# Band gap and effective electron mass of crystals that contain tin

For 8 crystals that contain tin I calculated the band gap and effective electron mass with r2SCAN, using VASP, and collected the results below. Structures: relaxed earlier with PBEsol, then used as they were. The mean atomic mass is simply taken from each formula and isn't part of the calculated results.

| crystal | band gap (eV) | mean atomic mass (u) | electron mass (mₑ) |
|---|---|---|---|
| WSnO5 (Cm) | 2.370 | 54.6 | 1.75 |
| SiGeSn2O8 (C2) | 3.233 | 38.8 | 0.47 |
| Sr3Hf2SnO9 (Cmmm) | 4.732 | 58.8 | 0.46 |
| ZnCdSn2O4 (Pmm2) | 1.444 | 59.9 | 0.43 |
| Mg2SiSnO6 (Cc) | 2.825 | 29.1 | 0.43 |
| CsLaSn2O6 (I-42m) | 1.666 | 60.5 | 0.33 |
| Si3Ge3SnC (Cm) | 0.384 | 54.1 | 0.25 |
| ZnAl2SnN4 (Pm) | 1.219 | 36.8 | 0.20 |

As a rule, though with exceptions, the band gap is larger where the effective electron mass is larger. This does not hold for WSnO5 and Sr3Hf2SnO9, though: the effective electron mass of WSnO5 is larger (1.75 mₑ compared with 0.46 mₑ), yet its band gap is smaller than that of Sr3Hf2SnO9 (2.370 eV compared with 4.732 eV). Calculations like these don't tell us whether all of these crystals can actually be made. Some of them exist only on paper.